**Computed volume per atom and density of selected crystals that contain titanium**

This table contains calculated values of volume per atom and density for 6 crystals that contain titanium. All calculations were done in the unnamed code using PBEsol.

<table>
<tr><th>crystal</th><th>structure</th><th>volume per atom (Å³)</th><th>density (g/cm³)</th></tr>
<tr><td>ZrHfTi2Si4</td><td>P-1</td><td>15.81</td><td>6.3</td></tr>
<tr><td>TiVSi2</td><td>P4/mmm</td><td>15.00</td><td>4.3</td></tr>
<tr><td>TiPbN2</td><td>Ima2</td><td>15.65</td><td>7.5</td></tr>
<tr><td>TiCd</td><td>P4/nmm</td><td>18.18</td><td>7.3</td></tr>
<tr><td>TiAu4</td><td>I4/m</td><td>16.52</td><td>16.8</td></tr>
<tr><td>Ti6Ni16Ge7</td><td>Fm-3m</td><td>12.29</td><td>8.1</td></tr>
</table>

Comparing the volume per atom with the density for these crystals gives no clear relation. Mean atomic mass divided by volume per atom gives the density. With units of u and Å³, a factor of 1.6605 is needed to express it in g/cm³. The largest volume per atom in the table is that of TiCd, 18.18 Å³, and the smallest is that of Ti6Ni16Ge7, 12.29 Å³.